# Mean nearest-neighbour distance and ionisation energy for a set of films with (11-20) faces

In this exercise we work with 14 films with (11-20) faces, whose mean nearest-neighbour distance and ionisation energy were computed at the PBEsol level in VASP.

| crystal | crystal structure | film | mean nearest-neighbour distance (Å) | ionisation energy (eV) |
|---|---|---|---|---|
| CaZnCdSb2(11-20) | P3m1 | 4.5 Å | 2.794 | 4.7 |
| LiSbTe2(11-20) | P-3m1 | 4.3 Å | 2.735 | 4.6 |
| MgCdSe2(11-20) | P3m1 | 4.3 Å | 2.530 | 6.1 |
| In2AsP(11-20) | R3m | 4.2 Å | 2.518 | 5.2 |
| Al3Ga2Sb2As3(11-20) | R3m | 8.3 Å | 2.508 | 5.0 |
| Sr2N(11-20) | R-3m | 7.6 Å | 2.366 | 2.2 |
| Ga2AsP(11-20) | R3m | 5.9 Å | 2.366 | 5.2 |
| ZnHgS2(11-20) | R3m | 7.9 Å | 2.332 | 5.9 |
| Zn3CdHgS5(11-20) | R3m | 7.8 Å | 2.329 | 6.0 |
| LuYO3(11-20) | P3m1 | 7.2 Å | 2.122 | 4.5 |
| Li2TaSbO6(11-20) | R-3 | 5.2 Å | 1.910 | 6.7 |
| ScAl2InN4(11-20) | P3m1 | 8.3 Å | 1.908 | 4.8 |
| Al2CO(11-20) | R3m | 6.5 Å | 1.863 | 5.0 |
| AlBN2(11-20) | P3m1 | 8.6 Å | 1.593 | 5.2 |

Comparing mean nearest-neighbour distance with ionisation energy row by row, no consistent pattern appears. The mean nearest-neighbour distance ranges from 1.593 Å for AlBN2(11-20) up to 2.794 Å for CaZnCdSb2(11-20). Similar mean nearest-neighbour distance does not guarantee similar ionisation energy, as Sr2N(11-20) (2.366 Å, 2.2 eV) and Zn3CdHgS5(11-20) (2.329 Å, 6.0 eV) show.